## In-plane Young's modulus and mean nearest-neighbour distance for a set of single layers

For 6 single layers, the in-plane Young's modulus and mean nearest-neighbour distance were calculated with r2SCAN, using the unnamed plane-wave code, and are collected in the table below.

| crystal | in-plane Young's modulus (N/m) | mean nearest-neighbour distance (Å) |
|---|---|---|
| In2TeSe | 48.4 | 2.75 |
| In2SeS | 56.0 | 2.59 |
| In2Te3 | 57.5 | 2.93 |
| Ga6TeSe3S2 | 77.4 | 2.43 |
| ZrHf2SeS5 | 80.5 | 2.56 |
| TaNbS4 | 104.4 | 2.47 |

The highest in-plane Young's modulus belongs to TaNbS4, at 104.4 N/m. The lowest in-plane Young's modulus belongs to In2TeSe, at 48.4 N/m. Crystals with a larger mean nearest-neighbour distance tend to have a lower in-plane Young's modulus, though not without exception. Not every pair follows the tendency. In2Te3 has the larger mean nearest-neighbour distance (2.93 Å, compared with 2.75 Å for In2TeSe), yet its in-plane Young's modulus is higher (57.5 N/m, compared with 48.4 N/m). A mean in-plane Young's modulus of 54.0 N/m is found for the 3 crystals that contain indium, against 87.4 N/m for the remaining ones.